This page collects calculated ionisation energy, minimum direct gap and mean nearest-neighbour distance for 6 single layers that contain selenium. The calculations used LDA in the unnamed plane-wave code.

| crystal | ionisation energy (eV) | minimum direct gap (eV) | mean nearest-neighbour distance (Å) |
|---|---|---|---|
| P2Te2Se | 4.6 | 0.6 | 2.6695 |
| WSe2 | 5.4 | 1.7 | 2.5074 |
| Bi2Te2Se | 5.6 | 1.2 | 3.0134 |
| HfSe2 | 5.6 | 1.3 | 2.6347 |
| Y2Te2Se | 5.8 | 1.4 | 2.9258 |
| SnSeS | 6.3 | 0.9 | 2.6000 |

In these crystals, ionisation energy and mean nearest-neighbour distance do not appear to be related in any clear way. The ionisation energy ranges from 4.6 eV for P2Te2Se to 6.3 eV for SnSeS.